Density and lattice parameter a across crystals with the wurtzite structure

The table below lists the density and lattice parameter a of 7 crystals with the wurtzite structure, calculated with CHGNet 0.3.0 in the chgnet package. The mean atomic mass depends only on the formula, so it is not a result of the calculations.

```
crystal  density (g/cm³)  mean atomic mass (u)  a (Å)
BN                  3.45                 12.41  2.556
BP                  2.97                 20.89  3.214
GaP                 4.02                 50.35  3.887
AlP                 2.30                 28.98  3.893
InP                 4.58                 72.90  4.205
MgSe                3.15                 51.64  4.237
GaSb                5.33                 95.74  4.330
```

GaSb has the largest lattice parameter a in the set, at 4.330 Å, while the smallest lattice parameter a belongs to BN, at 2.556 Å. Sorting the table by lattice parameter a shows the mean atomic mass mostly increasing along with it.

AlP goes against the trend when set beside GaP. Its lattice parameter a is larger, 3.893 Å against 3.887 Å, while its mean atomic mass is lower, 28.98 u against 50.35 u. The series BP 3.214 Å, AlP 3.893 Å, GaP 3.887 Å, InP 4.205 Å shows no steady trend in lattice parameter a down the group.